## Films that contain gold compared by maximum atomic spin moment, density of states near the Fermi level and work function

The table below lists the maximum atomic spin moment, density of states near the Fermi level and work function of 6 films that contain gold, all calculated with PBEsol in GPAW 26.7.0.

```
crystal         crystal structure                     film  max. spin moment of an atom (μB)  DOS within 0.2 eV of the Fermi level (states/eV per atom)  work function (eV)
Mn2Au5(100)                  C2/m                   13.5 Å                               4.0                                                      0.392                4.75
TiAg2Au(110)               P4/mmm                    7.1 Å                               0.8                                                      0.854                4.57
Ni2Au5Pd3(001)                  –  12 Å, Ni at the surface                               0.7                                                      1.131                5.26
Ti3Au4Hg2(001)                  –  13 Å, Hg at the surface                               0.4                                                      0.714                4.58
Ti3Au4Pd2(001)                  –  13 Å, Pd at the surface                               0.3                                                      0.872                4.95
TiAu2(100)                 I4/mmm                    3.4 Å                               0.0                                                      0.993                4.83
```

- Ni2Au5Pd3(001) has the largest work function in the table (5.26 eV), and TiAg2Au(110) has the smallest work function (4.57 eV).
- As a rule, a higher density of states near the Fermi level goes along with a larger work function in this table, though it doesn't hold for every pair.
- A case that breaks the pattern is TiAg2Au(110). Its density of states near the Fermi level is higher than that of Mn2Au5(100) (0.854 states/eV per atom vs. 0.392 states/eV per atom), and still its work function is smaller, 4.57 eV against 4.75 eV for Mn2Au5(100).